Computed maximum atomic spin moment, band gap and volume per atom for crystals that contain fluorine

Below are maximum atomic spin moment, band gap and volume per atom of 16 crystals that contain fluorine. The values come from PBEsol calculations run in GPAW 26.7.0.

\begin{tabular}{lrrr}
\hline
crystal & max. spin moment of an atom (μB) & band gap (eV) & volume per atom (Å³) \\
\hline
BaMnF6 (Fm-3m) & 2.7 & 2.5 & 21.0 \\
K3CrF6 (Fm-3m) & 2.7 & 2.4 & 16.5 \\
MnTl4SnF12 (R-3m) & 2.7 & 2.2 & 17.2 \\
K2MnF4 (I4/mmm) & 4.4 & 1.9 & 16.4 \\
MnF2 (rutile) & 4.4 & 1.9 & 13.1 \\
K2NaFeF6 (Fm-3m) & 4.1 & 1.5 & 14.3 \\
FeOF (Pmn2\_1) & 3.5 & 0.7 & 10.7 \\
ZnCoF4 (Cmmm) & 2.6 & 0.3 & 11.5 \\
K2CuWF6 (Fm-3m) & 2.1 & 0.3 & 15.0 \\
TiF3 (ReO3 type) & 0.8 & 0.0 & 14.9 \\
FeF3 (ReO3 type) & 4.1 & 0.0 & 14.6 \\
Rb2KVF6 (Fm-3m) & 1.8 & 0.0 & 17.3 \\
Cs2NaCoF6 (Fm-3m) & 3.1 & 0.0 & 16.2 \\
Rb2VF6 (Fm-3m) & 0.9 & 0.0 & 17.1 \\
GaCuF4 (R-3m) & 0.1 & 0.0 & 10.8 \\
K2CoF4 (I4/mmm) & 2.6 & 0.0 & 15.0 \\
\hline
\end{tabular}

The table gives no clear connection between band gap and volume per atom. Mean volume per atom: 16.9 Å³ for the 4 crystals that contain manganese, 14.5 Å³ for the rest.